## Calculated density of states near the Fermi level and Fermi velocity of crystals of three elements

For 13 crystals of three elements, we report the density of states near the Fermi level and Fermi velocity as obtained from calculations with PBEsol, run in VASP. The geometries come from an earlier relaxation with PBE and were kept as they were for the present calculations. The mean atomic mass listed here follows from the formula and is therefore independent of the calculations.

```
crystal                DOS within 0.2 eV of the Fermi level (states/eV per atom)  mean atomic mass (u)  mean Fermi velocity (×10⁵ m/s)
ZrVC2 (R-3m)                                                               0.458                  41.5                            3.88
TiCoCu2 (Pmmm)                                                             0.639                  58.5                            3.10
Co2CuRu (Cm)                                                               1.255                  70.6                            2.35
HfNbC2 (P-6m2)                                                             0.509                  73.9                            4.35
Ni2AsI (P-6m2)                                                             0.678                  79.8                            3.69
Mn2HgSi (P4/mmm)                                                           0.696                  84.6                            3.20
Mn2HgGe (Pmmm)                                                             0.761                  95.8                            2.83
LiTlRu2 (I4/mmm)                                                           1.318                 103.4                            3.67
Cd2TeSe (R-3m)                                                             0.324                 107.8                            4.61
PdPtSi (half-Heusler)                                                      0.479                 109.9                            6.20
NbVW2 (P2/m)                                                               0.811                 127.9                            4.78
PtIrSi (half-Heusler)                                                      0.309                 138.5                           10.11
Hg2AsBr (P3m1)                                                             0.305                 139.0                            6.30
```

- The density of states near the Fermi level is highest for LiTlRu2, with 1.318 states/eV per atom, and lowest for Hg2AsBr, with 0.305 states/eV per atom.
- In general, the density of states near the Fermi level runs against the Fermi velocity: where the Fermi velocity is higher, the density of states near the Fermi level is usually lower.
- An example that runs the other way is NbVW2, whose Fermi velocity of 4.78 ×10⁵ m/s is higher than the 3.10 ×10⁵ m/s of TiCoCu2, while its density of states near the Fermi level, 0.811 states/eV per atom, is higher than the 0.639 states/eV per atom found for TiCoCu2.
- The Fermi velocity hardly separates Ni2AsI (3.69 ×10⁵ m/s) from LiTlRu2 (3.67 ×10⁵ m/s), while the density of states near the Fermi level does: 0.678 states/eV per atom against 1.318 states/eV per atom.